The density of states near the Fermi level and volume per atom of crystals that contain niobium from calculation

The 16 crystals that contain niobium in the table were treated with PBE in VASP 6.6.1, and their density of states near the Fermi level and volume per atom are given as calculated. The calculations leave open whether each of these crystals can be made, and several exist only as theoretical structures.

```json
[
  {"crystal": "HfNb", "structure": "CsCl type", "DOS within 0.2 eV of the Fermi level (states/eV per atom)": 2.0, "volume per atom (Å³)": 19.908},
  {"crystal": "NbAgRu2", "structure": "Heusler", "DOS within 0.2 eV of the Fermi level (states/eV per atom)": 1.3, "volume per atom (Å³)": 15.658},
  {"crystal": "NbMn", "structure": "R-3m", "DOS within 0.2 eV of the Fermi level (states/eV per atom)": 1.0, "volume per atom (Å³)": 14.913},
  {"crystal": "TaNbW", "structure": "P3m1", "DOS within 0.2 eV of the Fermi level (states/eV per atom)": 1.0, "volume per atom (Å³)": 17.957},
  {"crystal": "Nb2FeRu", "structure": "P4/mmm", "DOS within 0.2 eV of the Fermi level (states/eV per atom)": 0.8, "volume per atom (Å³)": 15.270},
  {"crystal": "Ta3NbC2N2", "structure": "P3m1", "DOS within 0.2 eV of the Fermi level (states/eV per atom)": 0.6, "volume per atom (Å³)": 13.661},
  {"crystal": "NbMo", "structure": "CsCl type", "DOS within 0.2 eV of the Fermi level (states/eV per atom)": 0.6, "volume per atom (Å³)": 16.806},
  {"crystal": "TaNbRe2", "structure": "P2/m", "DOS within 0.2 eV of the Fermi level (states/eV per atom)": 0.6, "volume per atom (Å³)": 16.328},
  {"crystal": "HfTaNbN3", "structure": "P3m1", "DOS within 0.2 eV of the Fermi level (states/eV per atom)": 0.4, "volume per atom (Å³)": 11.153},
  {"crystal": "Nb4N3", "structure": "I4/mmm", "DOS within 0.2 eV of the Fermi level (states/eV per atom)": 0.4, "volume per atom (Å³)": 11.962},
  {"crystal": "ZrHf2NbN4", "structure": "P2/m", "DOS within 0.2 eV of the Fermi level (states/eV per atom)": 0.4, "volume per atom (Å³)": 11.580},
  {"crystal": "KNbZnWO6", "structure": "F-43m", "DOS within 0.2 eV of the Fermi level (states/eV per atom)": 0.3, "volume per atom (Å³)": 12.583},
  {"crystal": "Zr3Nb2C5", "structure": "I4/mmm", "DOS within 0.2 eV of the Fermi level (states/eV per atom)": 0.3, "volume per atom (Å³)": 12.284},
  {"crystal": "SrNbO3", "structure": "Imma", "DOS within 0.2 eV of the Fermi level (states/eV per atom)": 0.3, "volume per atom (Å³)": 13.345},
  {"crystal": "NbWSi4", "structure": "C2/m", "DOS within 0.2 eV of the Fermi level (states/eV per atom)": 0.3, "volume per atom (Å³)": 14.211},
  {"crystal": "La2TaNbN4", "structure": "P-6m2", "DOS within 0.2 eV of the Fermi level (states/eV per atom)": 0.1, "volume per atom (Å³)": 13.467}
]
```

No crystal in the table exceeds HfNb in volume per atom, at 19.908 Å³, and none falls below HfTaNbN3, at 11.153 Å³. Ordered by volume per atom, the crystals fall roughly into the same order of density of states near the Fermi level.

One departure from this trend concerns La2TaNbN4 and HfTaNbN3. Although the volume per atom of La2TaNbN4 is larger (13.467 Å³ versus 11.153 Å³), its density of states near the Fermi level is lower (0.1 states/eV per atom versus 0.4 states/eV per atom). A further exception is NbMo, which has a larger volume per atom than NbMn (16.806 Å³ against 14.913 Å³) but a lower density of states near the Fermi level (0.6 states/eV per atom against 1.0 states/eV per atom). Splitting the table into the 5 crystals that contain nitrogen and the rest gives a mean volume per atom of 12.365 Å³ for the first group and 15.388 Å³ for the second.